The table below lists the maximum zone-centre phonon frequency without LO shift and volume per atom of 13 crystals that contain hafnium, as calculated with r2SCAN in the unnamed code.

| crystal | structure | max. phonon at Γ, no LO shift (cm⁻¹) | volume per atom (Å³) |
|---|---|---|---|
| BaSr2Hf3O9 | P-3m1 | 832.74 | 14.173 |
| ZrHf3O8 | P-42m | 729.09 | 11.146 |
| HfNbC2 | I4_1/amd | 616.12 | 11.816 |
| MgHfN2 | R-3m | 660.95 | 11.213 |
| Hf3Sn | Fm-3m | 159.43 | 21.333 |
| HfTiSi2O8 | Immm | 891.94 | 9.625 |
| HfW2 | cubic Laves | 266.54 | 18.188 |
| HfZnN2 | P3m1 | 708.05 | 12.047 |
| HfSnO4 | P4/mmm | 681.97 | 10.846 |
| MgHfIn2O6 | P-3m1 | 686.71 | 12.669 |
| Zr2HfSnO8 | I-42m | 722.21 | 11.335 |
| Zr2HfS6 | P-3m1 | 287.72 | 20.274 |
| Ba2HfTiS6 | Fm-3m | 452.83 | 23.608 |

Ba2HfTiS6 stands at the upper end of the range, with a volume per atom of 23.608 Å³, and HfTiSi2O8 at the lower end, with 9.625 Å³. The volume per atom and the maximum zone-centre phonon frequency without LO shift move in opposite directions in most cases, though not in every pair of crystals. BaSr2Hf3O9 departs from this tendency. Its volume per atom is larger than that of MgHfN2 (14.173 Å³ against 11.213 Å³), yet its maximum zone-centre phonon frequency without LO shift is higher (832.74 cm⁻¹ against 660.95 cm⁻¹). The 6 crystals that contain oxygen have a mean volume per atom of 11.632 Å³, compared with 16.926 Å³ for the remainder.

These calculations leave open whether each crystal can be prepared. Some of the structures considered are known only on paper.